## Calculated density of states near the Fermi level and substitution energy of point defects in crystals that contain antimony

The table below lists the density of states near the Fermi level and substitution energy of 17 point defects in crystals that contain antimony, which I calculated with PBEsol in Quantum ESPRESSO.

```
crystal,crystal structure,defect,DOS within 0.4 eV of the Fermi level (states/eV per atom),substitution energy (eV)
Cu3SbS4,I-42m,"W-doped, cell of 32 atoms",0.270,-0.54
BiSb3,R3m,"Sn-doped, cell of 28 atoms",0.251,-0.06
PtBiSb,R3,"In-doped, cell of 24 atoms",0.358,0.54
AlIn2SbP2,P3m1,"Te-doped, cell of 24 atoms",0.179,0.82
GaIn2SbAs2,P3m1,"Mg-doped, cell of 24 atoms",0.131,-0.43
MnCuSb,I-4m2,"Cd-doped, cell of 24 atoms",0.404,0.79
MnAuSb,half-Heusler,"Fe-doped, cell of 24 atoms",0.591,0.89
In2SbAs,R3m,"Ge-doped, cell of 28 atoms",0.142,0.61
MnNi2Sb,Heusler,"Pd-doped, cell of 32 atoms",0.565,-0.10
LaPd2Sb2,P4/nmm,"Y-doped, cell of 30 atoms",0.395,0.84
Ga2InSb2As,P3m1,"Sn-doped, cell of 24 atoms",0.145,0.47
Hf2GaSb3,P-4m2,"Hg-doped, cell of 24 atoms",0.395,0.84
Sb,R-3m,"Pb-doped, cell of 32 atoms",0.268,0.15
Ga3SbAsP,P3m1,"Si-doped, cell of 24 atoms",0.092,0.24
Na2Ti2Sb2O,I4/mmm,"Li-doped, cell of 35 atoms",0.486,-0.21
Al2GaBSb4,P3m1,"Ge-doped, cell of 32 atoms",0.136,0.89
CaZn2Sb2,P-3m1,"Te-doped, cell of 30 atoms",0.162,-0.11
```

In this table I see no clear relation between the substitution energy and the density of states near the Fermi level. I obtain the highest density of states near the Fermi level for Fe-doped MnAuSb, with 0.591 states/eV per atom, and the lowest for Si-doped Ga3SbAsP, with 0.092 states/eV per atom. The mean density of states near the Fermi level is 0.520 states/eV per atom among the 3 crystals that contain manganese and 0.244 states/eV per atom among the others. I treat all defects as neutral, and the reference for exchanged atoms is the pure elements.